Calculated volume per atom, Young's modulus, elastic constant C11 and transverse speed of sound for crystals that contain sulfur

Here, 17 crystals that contain sulfur are listed with their volume per atom, Young's modulus, elastic constant C11 and transverse speed of sound. Each value was computed with vdW-DF-cx in SIESTA.

```
crystal,structure,volume per atom (Å³),Young's modulus (GPa),C11 (GPa),transverse speed of sound (km/s)
TiPbSO2,P4/mmm,15.2,177.2,284.8,3.2
LuS,rock salt,19.0,126.8,294.4,2.3
ZnS,P6_3mc,19.4,66.1,115.8,2.4
Sc2GaInS6,R3,20.7,73.6,125.5,2.7
AgGaS2,P-4m2,21.5,47.5,104.0,1.9
MgZn4Se2S3,R3m,22.1,62.5,100.6,2.4
GeS2,I-42d,22.6,43.0,44.9,2.3
CaS,rock salt,22.7,104.1,141.9,4.0
ZnAg2SnS4,I-42m,23.0,44.6,69.9,1.8
MgS,P6_3mc,23.4,48.1,79.0,3.0
GePbSeS,R3m,24.5,86.2,102.9,2.3
MgHgS2,R3m,24.6,36.8,82.4,1.6
CdS,P6_3mc,24.8,43.4,87.6,1.8
CdSn2Se2S,P3m1,24.8,70.3,96.7,2.1
Sn2SeS,R-3m,26.1,78.6,95.4,2.4
CdHgSeS,P3m1,26.7,35.0,84.8,1.4
Cd2HgSeS2,P3m1,26.9,35.9,77.0,1.5
```

CaS has a transverse speed of sound of 4.0 km/s. This is the highest transverse speed of sound in the table. CdHgSeS has the lowest transverse speed of sound, at 1.4 km/s. In most cases, a higher Young's modulus goes with a higher transverse speed of sound. The trend does not hold for LuS and MgS. LuS has a Young's modulus of 126.8 GPa, while MgS has 48.1 GPa. However, LuS has a transverse speed of sound of 2.3 km/s, which is lower than the 3.0 km/s of MgS. A mean transverse speed of sound of 1.5 km/s is found for the 3 crystals that contain mercury. The remaining crystals give a mean of 2.5 km/s. AgGaS2 has a Young's modulus of 47.5 GPa, and MgS has 48.1 GPa. These are nearly the same. Their values of transverse speed of sound, 1.9 km/s and 3.0 km/s, are clearly different.